Here are 9 crystals of space group P4/mmm that contain nitrogen, with their density and volume per atom as calculated with PET-OMat-S using UPET 0.3.1. Of all the numbers in the table, only the mean atomic mass is fixed by the formula instead of calculated.

```
crystal   density (g/cm³)  mean atomic mass (u)  volume per atom (Å³)
SrMnNO2              5.15                  37.7                  12.2
InAlN2               6.40                  42.5                  11.0
Sr6SbPN2             4.29                  70.6                  27.4
Li5MoP2N             3.04                  23.0                  12.5
Ba6SbPN2             5.00                 100.5                  33.4
Zr3TiN4              6.75                  47.2                  11.6
GaFeNi2N             7.87                  51.4                  10.8
Ca6SbPN2             3.16                  42.1                  22.1
Cu4BN2Cl             5.53                  41.1                  12.3
```

By and large, the larger the volume per atom, the lower the density. Ba6SbPN2 and Li5MoP2N go against this tendency. Ba6SbPN2 has the larger volume per atom (33.4 Å³ against 12.5 Å³), yet its density is higher than that of Li5MoP2N: 5.00 g/cm³ compared with 3.04 g/cm³. The explanation is the mass of the atoms. On average, an atom of Ba6SbPN2 weighs 100.5 u, compared with 23.0 u for Li5MoP2N, and that more than makes up for the extra room each atom of Ba6SbPN2 takes up. Although Li5MoP2N and Cu4BN2Cl share nearly the same volume per atom (12.5 Å³ and 12.3 Å³), they differ clearly in density, with 3.04 g/cm³ and 5.53 g/cm³. Looking at volume per atom alone, Ba6SbPN2 leads with 33.4 Å³, and GaFeNi2N trails with 10.8 Å³.

Whether all of these crystals can be made is a question such calculations do not answer, and a few exist only on paper.